## Table of density of states near the Fermi level and Fermi velocity: crystals that contain carbon

Here we compare 10 crystals that contain carbon by their density of states near the Fermi level and Fermi velocity. The values are not measured but calculated, with LDA in Elk. The crystal structures had been relaxed beforehand with another method, r2SCAN. The mean atomic mass needs no calculation of this kind, since it follows from the formula alone.

| crystal | structure | DOS within 0.2 eV of the Fermi level (states/eV per atom) | mean atomic mass (u) | mean Fermi velocity (×10⁵ m/s) |
|---|---|---|---|---|
| TiC | rock salt | 0.15 | 29.94 | 5.5 |
| MoSiC2 | P3m1 | 0.32 | 37.01 | 3.4 |
| TiMoCN | P3m1 | 0.88 | 42.46 | 2.6 |
| CrMoSiC | R3m | 0.86 | 47.01 | 3.0 |
| ZrMoCN | P3m1 | 0.75 | 53.30 | 2.9 |
| InC | wurtzite | 0.67 | 63.42 | 4.9 |
| HfMoCN | P3m1 | 0.69 | 75.11 | 3.1 |
| TiTaC | P3m1 | 0.99 | 80.28 | 2.6 |
| TiWC | P3m1 | 0.37 | 81.24 | 2.2 |
| TaC | rock salt | 0.31 | 96.48 | 9.6 |

The highest Fermi velocity in the table belongs to TaC, at 9.6 ×10⁵ m/s, and the lowest to TiWC, at 2.2 ×10⁵ m/s. By and large, the Fermi velocity falls as the density of states near the Fermi level rises in this table, so that a higher density of states near the Fermi level usually means a lower Fermi velocity. Compare CrMoSiC with TiWC. The density of states near the Fermi level of CrMoSiC is 0.86 states/eV per atom, that of TiWC 0.37 states/eV per atom, and yet the Fermi velocity of CrMoSiC (3.0 ×10⁵ m/s) is higher than that of TiWC (2.2 ×10⁵ m/s).

These calculations cannot tell us whether every crystal listed can be made in practice, and several exist only on paper.